Calculated volume per atom, Poisson's ratio and formation energy for crystals that contain zirconium

Calculated here with SevenNet-l3i5 in SevenNet: volume per atom, Poisson's ratio and formation energy of 12 crystals that contain zirconium, one row per crystal. Whether every crystal listed here can actually be made is not settled by calculations like these, and some are known only on paper.

```
crystal        structure  volume per atom (Å³)  Poisson's ratio  formation energy (eV/atom)
ScZrVMn             Pmmm                 17.51           0.3975                        0.09
ZrMoSe8             P422                 23.91           0.2754                       -0.52
Zr3CN2              C2/m                 12.62           0.2714                       -1.48
ZrHf2TaN4          I-4m2                 11.57           0.3424                       -1.57
Zr2HfN3             C2/m                 12.08           0.2846                       -1.75
ZrTiSi2N4O2           P1                 14.93           0.3292                       -1.76
ZrTiSn2O6            R3m                 14.15           0.3633                       -2.33
ZrHfTi2Pb4O12       I4mm                 14.15           0.3230                       -2.41
Zr3NbO8             Amm2                 11.59           0.3706                       -3.03
Ba2ZrTiO6         P4/mmm                 14.25           0.2488                       -3.15
BaSrZr2O6         Pmn2_1                 14.88           0.2755                       -3.23
CeZr3O8            Pm-3m                 11.91           0.3166                       -3.30
```

No clear relation between Poisson's ratio and volume per atom shows up in this table. ZrMoSe8 and Zr3CN2 have nearly the same Poisson's ratio (0.2754 and 0.2714), but their volume per atom differs clearly: 23.91 Å³ against 12.62 Å³.